Calculated values of band gap and electron affinity for 6 films that contain silicon follow. Method: PBEsol. Program: GPAW with local orbitals. The crystal structures were relaxed beforehand with r2SCAN.

| crystal | crystal structure | film | band gap (eV) | electron affinity (eV) |
|---|---|---|---|---|
| SrGaSiH(11-20) | P3m1 | 8.3 Å | 0.51 | 3.443 |
| Si2Ge2SnC(11-20) | P3m1 | 3.8 Å | 0.62 | 4.253 |
| Si2GeSnC2(11-20) | P3m1 | 3.5 Å | 0.90 | 4.081 |
| SiGeSn2(11-20) | P3m1 | 4.2 Å, H-capped | 2.31 | 2.889 |
| SiO2(110) | C222_1 | 4.4 Å | 6.08 | 2.041 |
| SiGe(110) | zinc blende | 7.8 Å, H-capped | 1.24 | 3.196 |

Where the band gap is larger, the electron affinity is usually smaller. Si2Ge2SnC(11-20) has a larger band gap than SrGaSiH(11-20) (0.62 eV against 0.51 eV). Its electron affinity is nevertheless larger: 4.253 eV against 3.443 eV.